The lattice parameter c and density shown here for 12 crystals of space group Pca2_1 were not measured but calculated, with PBEsol as implemented in VASP.

| crystal | c (Å) | density (g/cm³) |
|---|---|---|
| IrSbS | 6.03 | 10.48 |
| PdPtTe4 | 6.57 | 9.48 |
| MgZnSe2 | 6.65 | 4.24 |
| PdTeSe | 6.37 | 8.10 |
| LiSnNO | 5.34 | 4.99 |
| InAlN2 | 5.28 | 5.57 |
| PdPtS4 | 5.86 | 7.20 |
| AlBN2 | 4.41 | 3.49 |
| ZrO2 | 5.07 | 6.07 |
| LiGeNO | 4.99 | 4.17 |
| CuSnO3 | 5.25 | 7.05 |
| LiSiNO | 4.75 | 2.75 |

- A tendency was apparent for the density to be higher in crystals whose lattice parameter c was larger.
- A comparison of MgZnSe2 and PdPtS4 gave a contrary result: MgZnSe2 had a larger lattice parameter c (6.65 Å, against 5.86 Å for PdPtS4), but its density was lower (4.24 g/cm³, against 7.20 g/cm³).
- Among the crystals in the table, 5 contain nitrogen. Their mean density was 4.19 g/cm³, while that of the others was 7.52 g/cm³.

The calculations themselves did not show that all the crystals were attainable, and some were known only as theoretical structures.